**Crystals of space group Immm: Fermi velocity and mean nearest-neighbour distance**

I calculated the Fermi velocity and mean nearest-neighbour distance of 12 crystals of space group Immm with PBEsol in GPAW, and the table below lists the results.

| crystal | mean Fermi velocity (×10⁵ m/s) | mean nearest-neighbour distance (Å) |
|---|---|---|
| ZnAl2 | 13.1 | 2.7758 |
| NiRu2 | 3.8 | 2.5827 |
| AlRu3 | 3.2 | 2.5079 |
| WMo3 | 7.2 | 2.7140 |
| VNi2 | 3.5 | 2.4913 |
| NbPd2 | 5.6 | 2.7761 |
| TaMo3 | 7.5 | 2.7209 |
| Rh2Ir | 5.0 | 2.6676 |
| Pt2Mo | 5.3 | 2.7152 |
| Ni2Mo | 3.8 | 2.5213 |
| PtRu2 | 5.0 | 2.6376 |
| AlCo2Ir | 2.3 | 2.4729 |

As a rule, a higher Fermi velocity goes with a larger mean nearest-neighbour distance in this table. An exception I find is TaMo3, whose Fermi velocity (7.5 ×10⁵ m/s) is higher than that of NbPd2 (5.6 ×10⁵ m/s) while its mean nearest-neighbour distance (2.7209 Å) is smaller than that of NbPd2 (2.7761 Å). The mean nearest-neighbour distance ranges from 2.4729 Å for AlCo2Ir to 2.7761 Å for NbPd2.